The table lists lattice parameter c, maximum zone-centre phonon frequency without LO shift and mean nearest-neighbour distance for 15 crystals of the NiAs type, calculated with MACE-MPA-0 in MACE.

\begin{tabular}{lrrr}
\hline
crystal & c (Å) & max. phonon at Γ, no LO shift (cm⁻¹) & mean nearest-neighbour distance (Å) \\
\hline
KI & 8.70 & 129 & 3.611 \\
RhTe & 5.69 & 156 & 2.757 \\
PtSb & 5.55 & 156 & 2.792 \\
NiBi & 5.30 & 184 & 2.698 \\
ZrTe & 7.67 & 202 & 2.915 \\
FePd & 8.72 & 226 & 2.690 \\
ZrSe & 7.33 & 226 & 2.754 \\
CoTe & 5.31 & 228 & 2.625 \\
NiSn & 5.14 & 233 & 2.601 \\
NiPd & 8.48 & 251 & 2.632 \\
TiCu & 4.74 & 276 & 2.490 \\
NbCu & 4.74 & 298 & 2.495 \\
TaP & 6.62 & 378 & 2.509 \\
NbS & 6.70 & 382 & 2.534 \\
LiB & 3.10 & 1175 & 1.998 \\
\hline
\end{tabular}

A larger mean nearest-neighbour distance tends to go with a lower maximum zone-centre phonon frequency without LO shift, with some exceptions. NbS is an exception: its mean nearest-neighbour distance is larger than that of TiCu (2.534 Å against 2.490 Å), yet its maximum zone-centre phonon frequency without LO shift is higher (382 cm⁻¹ against 276 cm⁻¹). At 3.611 Å, the mean nearest-neighbour distance of KI is the largest mean nearest-neighbour distance in the table. At 1.998 Å, that of LiB is the smallest mean nearest-neighbour distance.